Calculated maximum gap near the Fermi level, change in volume per atom and distance to the site's neighbours of point defects in crystals that contain magnesium

Here you will find 17 point defects in crystals that contain magnesium, each with its maximum gap near the Fermi level, change in volume per atom and distance to the site's neighbours. None of these values are measured. They come from r2SCAN calculations run in the unnamed plane-wave code.

```
crystal       crystal structure                                                                 defect  max. gap near the Fermi level (eV)  change in volume (%)  mean distance to neighbours (Å)
Mg2PN3                   Cmc2_1                                                               12.5% As                                 4.1                 1.340                             1.78
MgZn2O3                   I-4m2    Al-doped, −2.4% biaxial strain in the (001) plane, cell of 54 atoms                                 1.9                −0.007                             1.79
MgZn3O4                      Cm  Ga-doped, −2.4% biaxial strain in the (11-20) plane, cell of 32 atoms                                 1.4                 0.535                             1.88
Mg3Zn2O5                   Immm                                              B-doped, cell of 50 atoms                                 3.0                 0.910                             1.88
Mg2InSbN4                Pmn2_1                                             Ga-doped, cell of 64 atoms                                 1.4                 0.090                             1.98
MgAl2O4                    Imma                                             Zn-doped, cell of 28 atoms                                 4.9                 1.768                             2.04
Mg2Zn3O5                   R-3m                                              Y-doped, cell of 40 atoms                                 2.5                 4.719                             2.21
MgZnO2                     C2/m                                             Sb-doped, cell of 24 atoms                                 1.6                 7.969                             2.31
MgGeN2                     R-3m                                              S-doped, cell of 28 atoms                                 2.2                 6.757                             2.34
Mg2AlAgS4                 I-42m                                             Zn-doped, cell of 40 atoms                                 2.9                −0.746                             2.36
MgZn2Cd2S5                  R3m                                              P-doped, cell of 40 atoms                                 1.6                 0.484                             2.46
MgHg3Te4                  I-42m                                              P-doped, cell of 32 atoms                                 0.5                −2.273                             2.48
Mg2AsI                     P3m1  Li-doped, −0.75% biaxial strain in the (0001) plane, cell of 36 atoms                                 1.3                 0.040                             2.51
Mg2Zn4Te3S3                  Cm                                             Ga-doped, cell of 36 atoms                                 1.3                 1.110                             2.53
Mg2Ge              antifluorite                                             Al-doped, cell of 48 atoms                                 0.4                −0.690                             2.66
Mg2Zn2Hg3Te7                 Cm                                                               4.76% Sb                                 0.8                −0.171                             2.70
MgTiNi2Sb2                I-42d                                                                 25% Te                                 0.4                 0.538                             2.83
```

MgTiNi2Sb2 with 25% Te has the largest distance to the site's neighbours in the table, at 2.83 Å. The smallest distance to the site's neighbours belongs to Mg2PN3 with 12.5% As, at 1.78 Å. The distance to the site's neighbours and the maximum gap near the Fermi level mostly move in opposite directions: a larger distance to the site's neighbours usually comes with a smaller maximum gap near the Fermi level. Zn-doped Mg2AlAgS4 and Ga-doped MgZn3O4 go against this tendency. Zn-doped Mg2AlAgS4 has the larger distance to the site's neighbours of the two (2.36 Å against 1.88 Å), yet its maximum gap near the Fermi level (2.9 eV) is larger than that of Ga-doped MgZn3O4 (1.4 eV). Zn-doped MgAl2O4 and Al-doped MgZn2O3 also go against the tendency. The distance to the site's neighbours of Zn-doped MgAl2O4 is 2.04 Å and that of Al-doped MgZn2O3 is 1.79 Å, while their maximum gaps near the Fermi level are 4.9 eV and 1.9 eV, so the maximum gap near the Fermi level of Zn-doped MgAl2O4 is larger. The mean distance to the site's neighbours is 2.02 Å among the 6 crystals that contain oxygen and 2.42 Å among the others. A nearly equal distance to the site's neighbours does not mean a similar maximum gap near the Fermi level. Mg2PN3 with 12.5% As has 1.78 Å and 4.1 eV, Al-doped MgZn2O3 has 1.79 Å and 1.9 eV.